## Table of elastic constant C33, Drude plasma energy and c-axis product of resistivity and mean free path for crystals that contain nitrogen

The table lists the elastic constant C33, Drude plasma energy and c-axis product of resistivity and mean free path of 10 crystals that contain nitrogen, as calculated with PBE in VASP.

```
crystal           C33 (GPa)  Drude plasma energy (eV)  c-axis product of resistivity and mean free path (×10⁻¹⁶ Ω m²)
WN (WC type)          694.8                       8.3                                                             5.0
ZrHfN2 (P-6m2)        529.3                       4.9                                                             6.8
Hf3CN2 (P-3m1)        454.9                       7.5                                                             8.9
Ti2CN (P4/mmm)        546.2                       5.8                                                             9.1
ZrHfCN (P4/mmm)       527.9                       6.2                                                            10.7
HfTi2N3 (I4/mmm)      512.8                       6.5                                                            22.5
TiAlN2 (P-4m2)        277.8                       3.7                                                            24.6
Al3AsN2 (P3m1)        251.6                       4.1                                                            26.3
TaN (P-62m)           652.5                       3.2                                                            37.6
HfMoCN (P3m1)         729.1                       3.4                                                           127.6
```

In this table, Drude plasma energy and elastic constant C33 do not appear to be related in any clear way. The highest elastic constant C33 in the table is found for HfMoCN (729.1 GPa), the lowest for Al3AsN2 (251.6 GPa).